For 7 crystals of space group P-3m1, the table reports formation energy, mean nearest-neighbour distance and density of states near the Fermi level. All entries come from PBEsol calculations run in Quantum ESPRESSO.

| crystal | formation energy (eV/atom) | mean nearest-neighbour distance (Å) | DOS within 0.2 eV of the Fermi level (states/eV per atom) |
|---|---|---|---|
| ZrHf2C3 | -0.9908 | 2.31 | 0.144 |
| Li5In4 | -0.3298 | 2.86 | 0.165 |
| CoPt2Si6 | -0.5303 | 2.36 | 0.178 |
| NiAu3Sn4 | -0.2360 | 2.69 | 0.352 |
| Cu2Pt | -0.0919 | 2.53 | 0.360 |
| MnFeTe2 | -0.0008 | 2.62 | 0.523 |
| CuAuO2 | -0.0487 | 2.13 | 0.919 |

Density of states near the Fermi level and formation energy tend to rise together here: where the density of states near the Fermi level is higher, the formation energy is usually higher too. For CoPt2Si6 (density of states near the Fermi level 0.178 states/eV per atom, formation energy -0.5303 eV/atom) and Li5In4 (density of states near the Fermi level 0.165 states/eV per atom, formation energy -0.3298 eV/atom), the tendency fails: the higher density of states near the Fermi level belongs to CoPt2Si6, yet its formation energy is lower. Values of formation energy range from -0.9908 eV/atom for ZrHf2C3 up to -0.0008 eV/atom for MnFeTe2.